# Debye temperature, longitudinal speed of sound and lattice parameter c of crystals of space group P31m that contain sulfur

For 12 crystals of space group P31m that contain sulfur, the table gives the Debye temperature, longitudinal speed of sound and lattice parameter c that PET-OMAD-S calculations in UPET yield.

| crystal | elastic Debye temperature (K) | longitudinal speed of sound (km/s) | c (Å) |
|---|---|---|---|
| Zn3Hg3TeSe2S3 | 195.92 | 3.541 | 6.7459 |
| AlGa2Ag3S6 | 287.30 | 4.761 | 6.7374 |
| Cd3Hg3TeSe2S3 | 160.13 | 3.263 | 6.9873 |
| Mg6Te2SeS3 | 226.39 | 4.467 | 6.8156 |
| Cd3Hg3Te2SeS3 | 156.21 | 3.174 | 7.0785 |
| Zn2CdHg3Se3S3 | 190.88 | 3.534 | 6.7247 |
| Cd6SeS5 | 205.53 | 4.009 | 6.7677 |
| Al2GaAg3S6 | 320.31 | 5.042 | 6.7431 |
| Zn6Te5S | 231.89 | 3.887 | 6.9135 |
| Zn6TeS5 | 317.08 | 4.928 | 6.3464 |
| Cd6Se5S | 180.16 | 3.608 | 6.9745 |
| Zn6Te2SeS3 | 275.61 | 4.412 | 6.5727 |

Of all entries, Al2GaAg3S6 has the highest Debye temperature, at 320.31 K, and Cd3Hg3Te2SeS3 the lowest Debye temperature, at 156.21 K. As a rule, the Debye temperature is higher where the longitudinal speed of sound is higher. The tendency does not hold for Mg6Te2SeS3 and Zn6Te5S. Although Mg6Te2SeS3 has a higher longitudinal speed of sound (4.467 km/s against 3.887 km/s), its Debye temperature is lower than that of Zn6Te5S (226.39 K against 231.89 K). If we average over the 8 crystals that contain selenium, we obtain a Debye temperature of 198.85 K. The remaining crystals give 289.14 K.